# Table of band gap, volume per atom and density for crystals of space group P3m1

This table contains calculated band gap, volume per atom and density for 19 crystals of space group P3m1. Method: PBEsol. Code: VASP. Mean atomic masses are derived from the formulas, not from the calculations.

| crystal | band gap (eV) | volume per atom (Å³) | mean atomic mass (u) | density (g/cm³) |
|---|---|---|---|---|
| SrCl2 | 5.2 | 33.7 | 53 | 2.61 |
| MgSe | 2.5 | 26.2 | 52 | 3.28 |
| ScAl2As3 | 1.2 | 24.5 | 54 | 3.66 |
| ZnCd7S8 | 1.1 | 24.1 | 69 | 4.77 |
| Si5Ge | 0.5 | 20.4 | 36 | 2.88 |
| GaP | 1.4 | 20.1 | 50 | 4.16 |
| Ga2SbN | 0.0 | 18.5 | 69 | 6.17 |
| Ga2AsN | 0.0 | 16.7 | 57 | 5.68 |
| Ti3Al | 0.0 | 16.6 | 43 | 4.27 |
| AlIn7N8 | 0.1 | 14.8 | 59 | 6.63 |
| GaIn3N4 | 0.0 | 14.4 | 59 | 6.75 |
| GaInN2 | 0.3 | 13.4 | 53 | 6.59 |
| Ta2N | 0.0 | 13.2 | 125 | 15.77 |
| GaN | 1.9 | 11.4 | 42 | 6.11 |
| AlGa7N8 | 2.1 | 11.2 | 39 | 5.79 |
| GaAlN2 | 2.7 | 10.9 | 31 | 4.75 |
| ScAl7N8 | 4.0 | 10.9 | 22 | 3.30 |
| ScAl15N16 | 4.0 | 10.7 | 21 | 3.28 |
| Al7GaN8 | 3.8 | 10.6 | 23 | 3.64 |

A larger band gap mostly goes with a lower mean atomic mass in these crystals. The trend does not hold for SrCl2 relative to Si5Ge: band gap 5.2 eV against 0.5 eV, mean atomic mass 53 u against 36 u. The crystal with the larger band gap thus has the higher mean atomic mass. The tendency also fails for ZnCd7S8 relative to Ti3Al. With a larger band gap (1.1 eV against 0.0 eV), ZnCd7S8 has a mean atomic mass of 69 u, which is higher than the 43 u of Ti3Al. Mean band gap: 0.1 eV for the 3 crystals that contain indium, 1.9 eV for the rest.